The table lists minimum direct gaps for 10 crystals of three elements, calculated with HSEsol in VASP. All structures used here come from a prior relaxation with PBEsol. Mean atomic masses are listed for reference. They follow from the formula alone.

```
crystal   structure  minimum direct gap (eV)  mean atomic mass (u)
Cs2PdI6       Fm-3m                      0.5                125.96
CdPb3S4        R-3m                      1.0                107.78
CsGeBr3         R3m                      0.8                 89.05
ZnCdSe2        P3m1                      1.7                 83.93
YAgO2      P6_3/mmc                      4.4                 57.19
Al2In3P5        R3m                      2.0                 55.33
ScInN2         P3m1                      2.4                 46.95
Sc2Sn2O7      Fd-3m                      4.4                 39.94
Sc2AlN3      Cmc2_1                      1.8                 26.49
LiAlO2     P4_12_12                      6.4                 16.48
```

For the minimum direct gap, the two ends of the table are Cs2PdI6 at 0.5 eV and LiAlO2 at 6.4 eV. The minimum direct gap and the mean atomic mass tend to move in opposite directions: a larger minimum direct gap usually comes with a lower mean atomic mass. Compare YAgO2 with Sc2AlN3. With 4.4 eV, YAgO2 has a larger minimum direct gap than Sc2AlN3 (1.8 eV), and still its mean atomic mass of 57.19 u is higher than that of Sc2AlN3, which is 26.49 u. For the 3 crystals that contain oxygen, the mean minimum direct gap is 5.1 eV. For all other crystals it is 1.5 eV.